The table lists the mean nearest-neighbour distance and density of 15 crystals that contain gold, calculated with PET-OMat-S in UPET. Only the mean atomic mass is taken directly from the formula.

| crystal | structure | mean nearest-neighbour distance (Å) | density (g/cm³) | mean atomic mass (u) |
|---|---|---|---|---|
| Au8SO3 | P-42m | 2.09 | 11.711 | 137.98 |
| LaZrCoAu | Amm2 | 2.66 | 9.357 | 121.51 |
| AlAu | Cmmm | 2.67 | 10.779 | 111.98 |
| NiAu3Sn4 | P2/m | 2.70 | 10.591 | 140.56 |
| Sr2Au3PdGe4 | C222 | 2.77 | 8.900 | 116.31 |
| LiAu | I4_1/amd | 2.79 | 10.265 | 101.95 |
| CoAg2Au | Pmm2 | 2.80 | 12.009 | 117.91 |
| Zn2AuGe | F-43m | 2.82 | 9.625 | 100.09 |
| Au3Pd | I4/mmm | 2.88 | 16.829 | 174.33 |
| GaAu3 | Cu3Au type | 2.93 | 15.458 | 165.16 |
| In8AuSb | C222 | 2.93 | 7.420 | 123.73 |
| Au5Sn | R32 | 2.94 | 16.163 | 183.93 |
| Ag3AuPb3Sb | Pmm2 | 2.98 | 10.423 | 157.99 |
| LaInAu | P-62m | 3.04 | 9.646 | 150.23 |
| K5AuSb2 | R-3m | 3.27 | 3.474 | 79.50 |

A higher density mostly goes with a higher mean atomic mass. An exception is LiAu: its density is higher than that of In8AuSb (10.265 g/cm³ against 7.420 g/cm³), yet its mean atomic mass is lower (101.95 u against 123.73 u).

In8AuSb is less dense than LiAu despite its heavier atoms, because they take up more room: 27.689 Å³ per atom against 16.492 Å³. As density is mean atomic mass over volume per atom, this accounts for the difference. CoAg2Au and LaInAu form another exception. Although the density of CoAg2Au is higher (12.009 g/cm³ against 9.646 g/cm³), its mean atomic mass is lower (117.91 u against 150.23 u). With a volume per atom of 25.861 Å³ against 16.304 Å³, the atoms of LaInAu occupy more room than those of CoAg2Au, and this more than offsets their greater mass, making LaInAu the less dense crystal. Zn2AuGe and LaInAu have nearly the same density, 9.625 g/cm³ and 9.646 g/cm³, but clearly different values of mean atomic mass, 100.09 u and 150.23 u.